### Results for films that contain rhodium: work function and density of states near the Fermi level

This section reports work function and density of states near the Fermi level of 9 films that contain rhodium, computed with PBEsol in VASP 6.6.1. Geometry relaxation had been carried out with PBE and was not repeated here.

```
crystal	crystal structure	film	work function (eV)	DOS within 0.2 eV of the Fermi level (states/eV per atom)
FeRh(110)	CsCl type	8.5 Å	4.90	0.9
Rh2Ir(001)	–	12 Å, Ir at the surface	5.69	1.4
Al2CoRh(110)	P4/mmm	6.2 Å	4.87	0.6
CoRh(11-20)	R-3m	7.9 Å	4.49	1.5
AlRh(110)	CsCl type	8.5 Å	4.91	0.4
FeRh2(001)	–	12 Å, Fe at the surface	4.32	1.6
RhRu3(001)	Cmcm	8.6 Å	5.20	1.2
Nb2Rh3Ir3(111)	–	9 Å, Rh at the surface	5.01	0.9
RhPb2(101)	I4/mcm	6.7 Å	4.03	0.6
```

FeRh2(001) has the highest density of states near the Fermi level in this set (1.6 states/eV per atom). The lowest value is that of AlRh(110) (0.4 states/eV per atom). In these data the density of states near the Fermi level is not a useful indicator of the work function.